## Computed mean nearest-neighbour distance and density for crystals that contain silicon

The table below lists the mean nearest-neighbour distance and density of 11 crystals that contain silicon. I calculated all values with MACE-MPA-0+D3(BJ) in MACE.

```
crystal,structure,mean nearest-neighbour distance (Å),density (g/cm³)
Ca3MgSi2,Pn-3m,2.9785,2.0
Ca3SiSe,Imma,2.8061,2.6
Mg4SiGe,P4/mmm,2.7145,2.7
SrSi2,P4_132,2.6482,3.5
CrSiTe3,R-3,2.5253,5.7
SiSeS,Pbcm,2.1952,3.0
Mg2Zn2SiSnO8,Imm2,1.8864,5.0
Ba3Si6N2O12,P-3,1.7860,4.1
Si3N4,I-43d,1.7452,3.5
HfSiO4,I4_1/a,1.7402,7.7
SnSiO4,C222_1,1.6935,3.7
```

Among these crystals, the mean nearest-neighbour distance of Ca3MgSi2 is largest, at 2.9785 Å, while that of SnSiO4 is smallest, at 1.6935 Å. The density and the mean nearest-neighbour distance tend to move in opposite directions: where the density is higher, the mean nearest-neighbour distance is mostly smaller. I note an exception in CrSiTe3 and Si3N4: CrSiTe3 has the higher density (5.7 g/cm³, against 3.5 g/cm³ for Si3N4), while its mean nearest-neighbour distance of 2.5253 Å is larger than the 1.7452 Å of Si3N4.